The table below lists density of states near the Fermi level and change in volume per atom for 16 point defects in crystals that contain hafnium, all calculated at the PBEsol level with the unnamed code.

```
crystal	crystal structure	defect	DOS within 0.4 eV of the Fermi level (states/eV per atom)	change in volume (%)
HfRh3	Cu3Au type	Ta-doped, cell of 32 atoms	0.874	-0.490
Hf5Si3	P6_3/mcm	Ga-doped, cell of 32 atoms	0.475	0.468
HfTi3N4	Cmmm	8.33% Pb	0.415	4.637
HfTi2N3	P-3m1	C-doped, cell of 24 atoms	0.345	0.645
ZrHf6C4N3	R3m	25% B	0.248	1.459
HfNiSi2	Pmn2_1	25% Al	0.432	5.513
HfFe2	cubic Laves	Zr-doped, cell of 24 atoms	0.888	0.184
HfN	rock salt	3.7% Cd	0.270	0.525
Hf2TiC3	I4/mmm	B-doped, cell of 30 atoms	0.179	0.671
HfNi2Si2	I4/mmm	Bi-doped, cell of 25 atoms	0.489	4.607
HfSi2	Cmcm	12.5% Ga	0.183	0.972
Zr2HfTiN4	P2/m	25% S	0.355	13.019
HfTi2CN2	Imm2	Pb-doped, cell of 30 atoms	0.340	3.998
Hf5VC2N4	Cm	Zr-doped, cell of 36 atoms	0.299	0.185
Hf3TiC4	C2/m	Nb-doped, cell of 32 atoms	0.168	-0.726
Zr2Hf3N5	R-3m	Mo-doped, cell of 30 atoms	0.297	-0.820
```

At 0.888 states/eV per atom, the density of states near the Fermi level of Zr-doped HfFe2 is the highest in the set, while Nb-doped Hf3TiC4 comes lowest with 0.168 states/eV per atom. Across these crystals, density of states near the Fermi level does not follow change in volume per atom in any obvious way.

On average, the density of states near the Fermi level comes to 0.247 states/eV per atom for the 5 crystals that contain carbon, against 0.457 states/eV per atom for the rest. For Zr-doped HfFe2 and Zr-doped Hf5VC2N4, the change in volume per atom is about the same (0.184 %, 0.185 %), while the density of states near the Fermi level differs clearly (0.888 states/eV per atom, 0.299 states/eV per atom).